## A table of mean nearest-neighbour distance and band gap for crystals that contain lutetium

The mean nearest-neighbour distance and band gap shown for these 8 crystals that contain lutetium are calculated values, obtained with r2SCAN in the unnamed code.

```
crystal             mean nearest-neighbour distance (Å)  band gap (eV)
LuAl7Au3 (R-3c)                                    2.63          0.000
LuAgSn (P-62m)                                     2.90          0.000
LuAl2InO6 (P4/mmm)                                 1.98          0.206
LaLu2BiO6 (P-3m1)                                  2.22          1.543
Lu2VBiO8 (I-4)                                     1.93          2.135
LuGaO3 (R3)                                        2.01          3.740
LuNbO4 (C2/m)                                      1.96          3.763
LuInSi2O7 (C2)                                     1.73          4.227
```

LuInSi2O7 has the smallest mean nearest-neighbour distance in the set, 1.73 Å, while that of LuAgSn is the largest, at 2.90 Å. In most rows, mean nearest-neighbour distance and band gap pull in opposite directions: a larger mean nearest-neighbour distance usually comes with a smaller band gap. The rule does not hold for every pair. LaLu2BiO6 has a larger mean nearest-neighbour distance than LuAl2InO6 (2.22 Å against 1.98 Å), yet a larger band gap (1.543 eV against 0.206 eV). With mean nearest-neighbour distances of 1.98 Å and 1.96 Å, LuAl2InO6 and LuNbO4 are almost level in mean nearest-neighbour distance, but not in band gap, where they reach 0.206 eV and 3.763 eV.